For 11 films with (110) faces that contain selenium, minimum direct gap, electron affinity and ionisation energy were calculated with HSE06, using VASP. The structures used here are PBE relaxations.

| crystal | crystal structure | film | minimum direct gap (eV) | electron affinity (eV) | ionisation energy (eV) |
|---|---|---|---|---|---|
| InAgSe2(110) | I-42d | 10.9 Å | 1.8 | 4.5 | 6.2 |
| HgSe(110) | zinc blende | 6.6 Å | 1.4 | 4.5 | 5.9 |
| GeSe2(110) | I-42d | 15.0 Å | 2.3 | 4.5 | 6.8 |
| InCuSe2(110) | I-42d | 8.3 Å | 1.5 | 4.2 | 5.7 |
| CdSe(110) | zinc blende | 10.9 Å | 2.1 | 4.2 | 6.3 |
| ZnSe2(110) | Pa-3 | 9.0 Å | 1.9 | 4.0 | 5.8 |
| GaCuSe2(110) | I-42d | 4.0 Å | 2.8 | 3.4 | 6.2 |
| Zn3TeSe2(110) | – | 12 Å, Te at the surface | 2.3 | 3.4 | 5.7 |
| ZnSe(110) | zinc blende | 4.1 Å | 3.4 | 3.1 | 6.5 |
| PbSe(110) | rock salt | 4.4 Å | 2.4 | 3.0 | 5.3 |
| CaSe(110) | rock salt | 4.2 Å | 3.3 | 2.2 | 5.5 |

Where the electron affinity is larger, the minimum direct gap is usually smaller. An exception: GeSe2(110) has a larger electron affinity than InCuSe2(110) (4.5 eV against 4.2 eV), while its minimum direct gap is larger (2.3 eV against 1.5 eV).